The following table contains the work function and density of states near the Fermi level of 6 films with (100) faces. All values are calculated, using r2SCAN+SOC in the unnamed code. The structures used here are those obtained from a relaxation with r2SCAN.

```json
[
  {"crystal": "BaPtSi3(100)", "crystal structure": "I4mm", "film": "11.0 Å", "work function (eV)": 3.56, "DOS within 0.2 eV of the Fermi level (states/eV per atom)": 0.394},
  {"crystal": "Hf2TiN3(100)", "crystal structure": "P2_1/m", "film": "16.2 Å", "work function (eV)": 3.95, "DOS within 0.2 eV of the Fermi level (states/eV per atom)": 0.391},
  {"crystal": "Ta6Nb(100)", "crystal structure": "C2/m", "film": "15.4 Å", "work function (eV)": 4.12, "DOS within 0.2 eV of the Fermi level (states/eV per atom)": 1.245},
  {"crystal": "ThAu2Si2(100)", "crystal structure": "I4/mmm", "film": "8.6 Å", "work function (eV)": 4.42, "DOS within 0.2 eV of the Fermi level (states/eV per atom)": 0.464},
  {"crystal": "ThPt2B2C(100)", "crystal structure": "I4/mmm", "film": "3.8 Å", "work function (eV)": 4.42, "DOS within 0.2 eV of the Fermi level (states/eV per atom)": 0.435},
  {"crystal": "RuB2(100)", "crystal structure": "Pmmn", "film": "18.5 Å", "work function (eV)": 5.03, "DOS within 0.2 eV of the Fermi level (states/eV per atom)": 0.226}
]
```

For these crystals, knowing the work function gives little indication of the density of states near the Fermi level. Ta6Nb(100) shows the highest density of states near the Fermi level, 1.245 states/eV per atom, whereas RuB2(100) shows the lowest, 0.226 states/eV per atom.